The following table collects lattice parameter a, formation energy and density for 17 crystals of space group P-4m2 that contain mercury. These are calculated values, obtained with PBE using VASP. The mean atomic mass follows from the formula alone, so it is not among the calculated results.

```
crystal       mean atomic mass (u)  a (Å)  formation energy (eV/atom)  density (g/cm³)
HgPbTe2                     165.75   4.90                     −0.1568            6.414
EuLu3Cd2Hg2                 162.86   5.24                     −0.3664           10.499
Eu3LuCd2Hg2                 157.11   5.43                     −0.4288            9.220
Hg4Te3S                     152.15   4.60                     −0.1346            7.379
Hg2TeSe                     151.94   4.58                     −0.1744            7.471
HgCdTe2                     142.05   4.70                     −0.3081            6.444
Hg2TeS                      140.21   4.48                     −0.1145            7.330
Hg2PbP2                     134.07   3.93                      0.3154            9.192
MnHgTe2                     127.68   4.61                     −0.1301            6.217
Sr3CaHg2Sn2                 117.69   5.68                     −0.6573            6.090
Na4Tl3Hg                    113.21   5.34                     −0.1584            6.884
SrCa3Hg2Sn2                 105.81   5.54                     −0.6596            5.921
ScInHgC2                     76.88   3.96                      0.8833            7.202
Zn2HgSn3P6                   72.78   4.09                     −0.1121            4.989
MgHgS2                       72.25   4.16                     −0.7633            4.820
Sc2In2CdHgC4                 68.06   3.94                      0.8055            6.445
CuHgH2O2                     49.69   4.87                     −0.3152            7.112
```

If we compare the formation energy with the lattice parameter a, we see a general tendency for a higher formation energy to come with a smaller lattice parameter a. The tendency is not without exceptions. Compare Na4Tl3Hg with MgHgS2: the formation energy of Na4Tl3Hg, −0.1584 eV/atom, is higher than the −0.7633 eV/atom of MgHgS2, and yet the lattice parameter a of Na4Tl3Hg, 5.34 Å, is larger than that of MgHgS2, 4.16 Å. Of all the crystals listed, Sr3CaHg2Sn2 has the largest lattice parameter a, at 5.68 Å. The smallest lattice parameter a belongs to Hg2PbP2, at 3.93 Å. These results do not establish that each crystal can be made. A few of them exist only as entries on paper.